The table below lists the distance to the site's neighbours and density of states near the Fermi level of 17 point defects in crystals that contain molybdenum, all calculated with PBEsol in VASP.

| crystal | crystal structure | defect | mean distance to neighbours (Å) | DOS within 0.4 eV of the Fermi level (states/eV per atom) |
|---|---|---|---|---|
| MoN | P6_3/mmc | 6.25% Mn | 2.143 | 0.425 |
| TaMoN2 | P3m1 | Nb-doped, cell of 32 atoms | 2.213 | 0.304 |
| PtIrMo6 | Pm-3 | Au-doped, cell of 32 atoms | 2.789 | 1.005 |
| ZrMoN2 | P-6m2 | Hf-doped, cell of 36 atoms | 2.261 | 0.521 |
| W5Mo3 | C2/m | 11.1% Re | 2.721 | 0.564 |
| Mo2As3P | Cm | Si-doped, cell of 36 atoms | 2.545 | 0.339 |
| MoSiGe | I4mm | Bi-doped, cell of 27 atoms | 2.772 | 0.219 |
| TiMoC | I-4m2 | 10% N | 2.059 | 0.631 |
| TaMo3N4 | P-6m2 | Ti-doped, cell of 32 atoms | 2.156 | 0.343 |
| WMo | CsCl type | 25% Nb | 2.732 | 0.510 |
| TaCo6Mo | P4/mmm | Ti-doped, cell of 32 atoms | 2.514 | 0.957 |
| CrAlMo | I4mm | 20% Si | 2.781 | 0.755 |
| VMoB4 | Pmmm | W-doped, cell of 24 atoms | 2.366 | 0.465 |
| TiNbMo2N4 | P2/m | 25% W | 2.157 | 0.332 |
| HfMoN2 | P-6m2 | 12.5% V | 2.138 | 0.441 |
| Pt2MoSi3 | Pmc2_1 | Al-doped, cell of 24 atoms | 2.608 | 0.200 |
| WMoSi3Ge | P4mm | Sn-doped, cell of 24 atoms | 2.739 | 0.175 |

Among these crystals, no consistent link between the distance to the site's neighbours and the density of states near the Fermi level stands out. No crystal here exceeds Au-doped PtIrMo6 in density of states near the Fermi level, which reaches 1.005 states/eV per atom, and none falls below Sn-doped WMoSi3Ge, at 0.175 states/eV per atom. If we separate the 3 crystals that contain silicon from the rest, the mean density of states near the Fermi level comes to 0.198 states/eV per atom for that group and 0.542 states/eV per atom for the others. Although Bi-doped MoSiGe and CrAlMo with 20% Si share almost the same distance to the site's neighbours, 2.772 Å and 2.781 Å, the density of states near the Fermi level of Bi-doped MoSiGe is 0.219 states/eV per atom and that of CrAlMo with 20% Si is 0.755 states/eV per atom.